I computed elastic constant C11, elastic constant C33 and density for 15 crystals of space group R3m with PET-OMat-S, using UPET. The results are in the table.

\begin{tabular}{lrrr}
\hline
crystal & C11 (GPa) & C33 (GPa) & density (g/cm³) \\
\hline
Hf2Ti2N3 & 362.82 & 386 & 9.722 \\
LiFe3Co3Si4 & 309.70 & 340 & 6.054 \\
Co3Ni2Pd2 & 322.83 & 333 & 9.776 \\
Fe2CoPt & 268.83 & 283 & 11.828 \\
AlCu2Pt & 248.04 & 275 & 10.852 \\
HfCrSiC & 236.01 & 274 & 8.471 \\
LuCoNiO4 & 194.27 & 213 & 7.056 \\
Co2NiPtSi8 & 214.30 & 212 & 5.991 \\
ZnBe3Se2S2 & 138.92 & 173 & 3.764 \\
Al5As3P2 & 136.83 & 147 & 3.120 \\
Al4Sb3As & 95.91 & 107 & 3.991 \\
Al4InSb5 & 82.15 & 91 & 4.396 \\
GaInBiP & 83.08 & 91 & 5.920 \\
CuAgBr2 & 41.70 & 61 & 5.135 \\
CdSnTe3 & 58.90 & 60 & 6.622 \\
\hline
\end{tabular}

A higher elastic constant C33 tends to go with a higher elastic constant C11, though not in every case. One exception: LiFe3Co3Si4 has a higher elastic constant C33 than Co3Ni2Pd2, 340 GPa against 333 GPa, but its elastic constant C11 is lower, 309.70 GPa against 322.83 GPa.

The elastic constant C33 is highest for Hf2Ti2N3, with 386 GPa, and lowest for CdSnTe3, with 60 GPa. I split the table: 5 crystals contain cobalt, with a mean elastic constant C33 of 276 GPa. The rest have a mean of 166 GPa.